Computed bulk modulus, mean nearest-neighbour distance and band gap: crystals that contain zinc

For 10 crystals that contain zinc, the bulk modulus, mean nearest-neighbour distance and band gap were calculated with PBE+D3(BJ). The calculations were run in CP2K, and the results are collected in the table.

```
crystal    structure  bulk modulus (GPa)  mean nearest-neighbour distance (Å)  band gap (eV)
ZnO        rock salt              174.84                               2.1536           0.79
Mg4ZnO5         I4/m              156.87                               2.1107           3.01
ZnSe       NiAs type               78.98                               2.6619           0.00
Zn3SeS2        I-4m2               71.80                               2.3605           1.71
ZnHgS2           R3m               64.36                               2.3920           0.38
ZnSe        wurtzite               62.83                               2.4569           1.28
ZnCd2SeS2       P3m1               57.06                               2.4613           0.68
ZnHgSe2          R3m               54.37                               2.5169           0.00
ZnTe        wurtzite               49.85                               2.6454           1.23
ZnHgTeSe         R3m               46.49                               2.5582           0.00
```

The mean nearest-neighbour distance of ZnSe (NiAs type), 2.6619 Å, is the largest value in the table. At the other end, 2.1107 Å is obtained for Mg4ZnO5. Mean nearest-neighbour distance and band gap tend to run in opposite directions: where the mean nearest-neighbour distance is larger, the band gap is mostly smaller. This does not hold for every pair. ZnTe has a larger mean nearest-neighbour distance than ZnHgS2 (2.6454 Å against 2.3920 Å), but a larger band gap (1.23 eV against 0.38 eV). Although the mean nearest-neighbour distance is nearly the same for ZnSe (NiAs type) (2.6619 Å) and ZnTe (2.6454 Å), their band gap is not: 0.00 eV for ZnSe (NiAs type), 1.23 eV for ZnTe. Band gaps calculated with PBE+D3(BJ) are usually smaller than measured ones.